# Table of elastic constant C33 and bulk modulus for crystals that contain lead

For each of 15 crystals that contain lead, the table gives the elastic constant C33 and bulk modulus as calculated with rVV10 in the unnamed code.

| crystal | C33 (GPa) | bulk modulus (GPa) |
|---|---|---|
| CdPbS2 (P4/mmm) | 123.7 | 60 |
| ZnPbS2 (P6_3mc) | 85.1 | 46 |
| CdPbPF (P4/nmm) | 68.2 | 56 |
| ZnPbTe2 (P6_3mc) | 59.1 | 32 |
| GePbSe3 (P3m1) | 56.7 | 45 |
| TiSnPb2O6 (P4mm) | 52.1 | 74 |
| Sc2PbTe4 (R-3m) | 49.3 | 33 |
| PbAs2Te2Se2 (R-3m) | 47.2 | 40 |
| PbSb2Te2S2 (R-3m) | 46.9 | 39 |
| PbBi2Te2S2 (R-3m) | 45.4 | 38 |
| ZnPbTeSe (R3m) | 28.9 | 25 |
| GePbC2 (P-6m2) | 25.9 | 56 |
| PbI2 (P3m1) | 24.0 | 17 |
| SnPb2I6 (P-3m1) | 23.9 | 18 |
| PbBr2 (P3m1) | 21.3 | 19 |

Of the crystals in the table, TiSnPb2O6 has the highest bulk modulus, at 74 GPa, and PbI2 has the lowest bulk modulus, at 17 GPa. Crystals with a higher elastic constant C33 mostly have a higher bulk modulus as well. An exception to this is ZnPbTe2. Its elastic constant C33 (59.1 GPa) is higher than that of GePbC2 (25.9 GPa), yet its bulk modulus (32 GPa) is lower than the 56 GPa of GePbC2. Another exception concerns ZnPbS2 and TiSnPb2O6: ZnPbS2 has the higher elastic constant C33 (85.1 GPa against 52.1 GPa), yet its bulk modulus of 46 GPa is lower than the 74 GPa of TiSnPb2O6.